For 9 crystals of space group Pm, the densities of states near the Fermi level given below were obtained from WC calculations performed in FLEUR MaX-R8.1. Structural relaxation preceded the calculations and was carried out with PBEsol. The mean atomic mass requires no calculation, since it is fixed by the chemical formula. Not all of these crystals are necessarily accessible. Calculations of this kind do not decide the question, and some crystals exist only on paper.

```
crystal      DOS within 0.2 eV of the Fermi level (states/eV per atom)  mean atomic mass (u)
Hf2Nb2Si3Ge                                                       0.50                    87
NiPd4PtSi3                                                        0.24                    85
Pt4SiGe3                                                          0.25                   128
Ta3NiSi4                                                          0.44                    89
Pt4Si3Ge                                                          0.23                   117
Ag5Pt3                                                            0.49                   141
Fe3Co5                                                            0.77                    58
Ni3PdGe4                                                          0.30                    72
Ni2Pt2Si3Ge                                                       0.25                    83
```

Fe3Co5 has the highest density of states near the Fermi level in the table (0.77 states/eV per atom), and Pt4Si3Ge the lowest density of states near the Fermi level (0.23 states/eV per atom). No clear relation between mean atomic mass and density of states near the Fermi level is apparent in this table. The mean density of states near the Fermi level is 0.29 states/eV per atom among the 5 crystals that contain platinum and 0.50 states/eV per atom among the remainder.